Effective electron mass and minimum direct gap across a set of crystals that contain nitrogen

GPAW was used with PBE+D3 to calculate effective electron mass and minimum direct gap. The calculations cover 9 crystals that contain nitrogen. The table below gives the results. Structure relaxation was done in a separate step with PBEsol.

| crystal | structure | electron mass (mₑ) | minimum direct gap (eV) |
|---|---|---|---|
| Si2N2O | Cmc2_1 | 0.460 | 5.07 |
| Si3N4 | P31c | 0.695 | 4.78 |
| Si3N4 | P6_3/m | 0.501 | 4.44 |
| Si3N2O3 | Cmc2_1 | 0.595 | 3.30 |
| Ge3N4 | P31c | 0.253 | 2.29 |
| Ge3N2O3 | Cmc2_1 | 0.205 | 1.37 |
| ZnSiN2 | P3m1 | 0.239 | 0.77 |
| Ga2InN3 | Cm | 0.094 | 0.73 |
| Sn3N4 | P31c | 0.099 | 0.36 |

- Sorting by minimum direct gap gives a rough picture of the effective electron mass. Crystals with a larger minimum direct gap mostly also have a larger effective electron mass.
- Si2N2O and Si3N2O3 are an example of an exception. Although the minimum direct gap of Si2N2O is larger, at 5.07 eV against 3.30 eV, its effective electron mass is smaller, at 0.460 mₑ against 0.595 mₑ.
- The mean minimum direct gap is 3.67 eV for the 5 crystals that contain silicon and 1.19 eV for all others.